**Band gap, density, mean nearest-neighbour distance and maximum atomic spin moment of crystals that contain silver**

This table contains 8 crystals that contain silver. Their band gap, density, mean nearest-neighbour distance and maximum atomic spin moment were computed with rev-vdW-DF2 in VASP.

| crystal | band gap (eV) | density (g/cm³) | mean nearest-neighbour distance (Å) | max. spin moment of an atom (μB) |
|---|---|---|---|---|
| LiAgReI6 (R3) | 0.187 | 6.025 | 2.79 | 2.2 |
| Co3Ni2Ag (P-3m1) | 0.000 | 9.441 | 2.47 | 1.7 |
| AgAuReCl6 (R3) | 0.321 | 5.676 | 2.40 | 2.2 |
| AgMoP2Se6 (C2) | 0.193 | 5.171 | 2.34 | 2.1 |
| CrAgP2Se6 (C2) | 0.526 | 4.982 | 2.33 | 2.8 |
| VAgP2Se6 (C2) | 0.000 | 4.965 | 2.33 | 1.9 |
| Co3Ag2F8 (R-3m) | 0.347 | 4.914 | 2.10 | 2.7 |
| FeAgH4 (Cmmm) | 0.000 | 5.574 | 1.71 | 1.8 |

In most cases, the band gap is larger where the maximum atomic spin moment is larger. An exception is formed by LiAgReI6 and AgMoP2Se6: LiAgReI6 has the larger maximum atomic spin moment (2.2 μB against 2.1 μB), yet its band gap is smaller (0.187 eV against 0.193 eV).